Here we collect the distance to the site's neighbours and change in volume per atom of 18 tin-doped crystals. Every value was calculated with r2SCAN+D3(BJ)-ATM, using the unnamed plane-wave code.

```json
[
  {"crystal": "Ga6In2Sb3As5", "crystal structure": "P3m1", "defect": "Sn-doped, cell of 48 atoms", "mean distance to neighbours (Å)": 2.6768, "change in volume (%)": -0.3},
  {"crystal": "ZnCu2SiTe4", "crystal structure": "I-42m", "defect": "Sn-doped, cell of 32 atoms", "mean distance to neighbours (Å)": 2.5851, "change in volume (%)": 0.0},
  {"crystal": "BeTe", "crystal structure": "zinc blende", "defect": "Sn-doped, cell of 54 atoms", "mean distance to neighbours (Å)": 2.4969, "change in volume (%)": 0.1},
  {"crystal": "Sr3SiO", "crystal structure": "Imma", "defect": "Sn-doped, cell of 40 atoms", "mean distance to neighbours (Å)": 3.6032, "change in volume (%)": 0.8},
  {"crystal": "InSe", "crystal structure": "R3m", "defect": "Sn-doped, cell of 28 atoms", "mean distance to neighbours (Å)": 2.7812, "change in volume (%)": 0.8},
  {"crystal": "GaS", "crystal structure": "P6_3/mmc", "defect": "Sn-doped, cell of 32 atoms", "mean distance to neighbours (Å)": 2.5298, "change in volume (%)": 1.0},
  {"crystal": "In2GeTe", "crystal structure": "I-42d", "defect": "Sn-doped, cell of 32 atoms", "mean distance to neighbours (Å)": 2.7525, "change in volume (%)": 1.4},
  {"crystal": "Zn2Si2As3P", "crystal structure": "C2", "defect": "Sn-doped, cell of 48 atoms", "mean distance to neighbours (Å)": 2.5467, "change in volume (%)": 1.5},
  {"crystal": "RuP3", "crystal structure": "P-1", "defect": "Sn-doped, cell of 48 atoms", "mean distance to neighbours (Å)": 2.4427, "change in volume (%)": 1.7},
  {"crystal": "AlGaInP3", "crystal structure": "C222_1", "defect": "Sn-doped, cell of 24 atoms", "mean distance to neighbours (Å)": 2.5641, "change in volume (%)": 2.2},
  {"crystal": "GaInN2", "crystal structure": "Cm", "defect": "Sn-doped, cell of 36 atoms", "mean distance to neighbours (Å)": 2.0969, "change in volume (%)": 2.3},
  {"crystal": "SiS2", "crystal structure": "P2_1/c", "defect": "Sn-doped, cell of 36 atoms", "mean distance to neighbours (Å)": 2.3992, "change in volume (%)": 2.3},
  {"crystal": "ZnS", "crystal structure": "P6_3mc", "defect": "Sn-doped, cell of 32 atoms", "mean distance to neighbours (Å)": 2.5553, "change in volume (%)": 2.5},
  {"crystal": "NbAlO4", "crystal structure": "C2/m", "defect": "Sn-doped, cell of 36 atoms", "mean distance to neighbours (Å)": 2.0337, "change in volume (%)": 3.2},
  {"crystal": "CuPN2", "crystal structure": "I-42d", "defect": "Sn-doped, cell of 40 atoms", "mean distance to neighbours (Å)": 2.0008, "change in volume (%)": 3.7},
  {"crystal": "SrCuP", "crystal structure": "P6_3/mmc", "defect": "Sn-doped, cell of 24 atoms", "mean distance to neighbours (Å)": 2.5405, "change in volume (%)": 3.7},
  {"crystal": "SrSiO3", "crystal structure": "cubic perovskite", "defect": "Sn-doped, cell of 40 atoms", "mean distance to neighbours (Å)": 1.9948, "change in volume (%)": 4.4},
  {"crystal": "MgB4", "crystal structure": "Pnma", "defect": "Sn-doped, cell of 40 atoms", "mean distance to neighbours (Å)": 2.2967, "change in volume (%)": 6.6}
]
```

A larger change in volume per atom mostly goes with a smaller distance to the site's neighbours in this table, although the trend is not strict. Not every crystal fits, though. Sn-doped AlGaInP3 has a larger change in volume per atom than Sn-doped BeTe (2.2 % against 0.1 %), yet a larger distance to the site's neighbours (2.5641 Å against 2.4969 Å).